### A comparison of lattice parameter c, band gap, lattice parameter b and density across crystals of space group P2/c

The table below collects the lattice parameter c, band gap, lattice parameter b and density of 6 crystals of space group P2/c, all of which were calculated with optB88-vdW in SIESTA 5.4.2.

```
crystal    c (Å)  band gap (eV)  b (Å)  density (g/cm³)
ZrCl4      6.196           3.37  7.341            2.867
HfCl4      6.157           3.76  7.325            3.991
HfTiO4     5.773           2.76  5.522            6.229
HfGeO4     5.722           2.96  5.507            6.895
AlAgW2O8   4.930           2.16  5.693            7.396
AlAgMo2O8  4.899           1.64  5.701            5.402
```

There is a general tendency for the lattice parameter c to increase along with the band gap: a larger band gap usually goes together with a larger lattice parameter c. The comparison between HfCl4 and ZrCl4 does not fit this picture. The band gap of HfCl4 is 3.76 eV, larger than the 3.37 eV of ZrCl4, but the lattice parameter c of HfCl4 is smaller, at 6.157 Å compared with 6.196 Å. Averaging the band gap separately gives 3.16 eV for the 3 crystals that contain hafnium and 2.39 eV for the rest of the table.